This table lists the density, formation energy and net spin moment per atom of 7 crystals that contain iron. All values were calculated with PBE in Quantum ESPRESSO.

| crystal | density (g/cm³) | formation energy (eV/atom) | net moment per atom (μB) |
|---|---|---|---|
| GaFe6Bi (P-6m2) | 9.2 | 0.162 | 1.813 |
| FeNiPtW (P4mm) | 15.0 | −0.086 | 0.839 |
| Fe2PdPt (P4mm) | 12.3 | −0.108 | 1.588 |
| AlFe2Co3 (P-3m1) | 7.5 | −0.244 | 1.642 |
| Fe3Si (Pm-3n) | 7.1 | −0.261 | 1.651 |
| CaFeSO (Cmc2_1) | 3.5 | −1.642 | 0.000 |
| LaFeBi2O6 (R3) | 7.6 | −1.661 | 0.500 |

Across the table, a higher formation energy tends to go with a higher density. Fe3Si and LaFeBi2O6 go against this tendency. Fe3Si has the higher formation energy of the two (−0.261 eV/atom against −1.661 eV/atom), yet its density (7.1 g/cm³) is lower than that of LaFeBi2O6 (7.6 g/cm³). The highest density here is that of FeNiPtW, 15.0 g/cm³, and the lowest is that of CaFeSO, 3.5 g/cm³. With PBE, the calculated volumes are usually slightly larger than measured values, and the densities correspondingly slightly too low.